Minimum direct gaps for a set of crystals that contain silicon: calculated values

The table below lists the minimum direct gaps of 11 crystals that contain silicon, calculated with LDA in VASP. The mean atomic mass requires no calculation of the crystal, as it is fixed by the chemical formula.

| crystal | structure | minimum direct gap (eV) | mean atomic mass (u) |
|---|---|---|---|
| Li8SiO6 | P6_3cm | 4.9 | 11.97 |
| SiO2 | P6_422 | 5.6 | 20.03 |
| SiO2 | C2 | 5.7 | 20.03 |
| ZrSi5N8 | I-4 | 3.4 | 24.55 |
| Si3SnO8 | P3 | 3.5 | 27.58 |
| Si3SnC4 | P-43m | 1.8 | 31.38 |
| NiSi3P4 | I-42m | 0.5 | 33.36 |
| CrSi2 | P6_222 | 0.5 | 36.06 |
| Si4Ge | C2/m | 0.8 | 36.99 |
| HfSi2N4 | I-42d | 3.5 | 41.53 |
| SiSn | P6_3mc | 0.3 | 73.40 |

As a rule, the crystals whose minimum direct gap is larger are those whose mean atomic mass is lower. The tendency is not without exceptions. One departure from the trend concerns HfSi2N4 and NiSi3P4. With a minimum direct gap of 3.5 eV, HfSi2N4 lies above NiSi3P4 at 0.5 eV, but its mean atomic mass, 41.53 u, is higher than that of NiSi3P4, 33.36 u. At the two ends of the range in minimum direct gap are SiSn, with 0.3 eV, and SiO2 (C2), with 5.7 eV.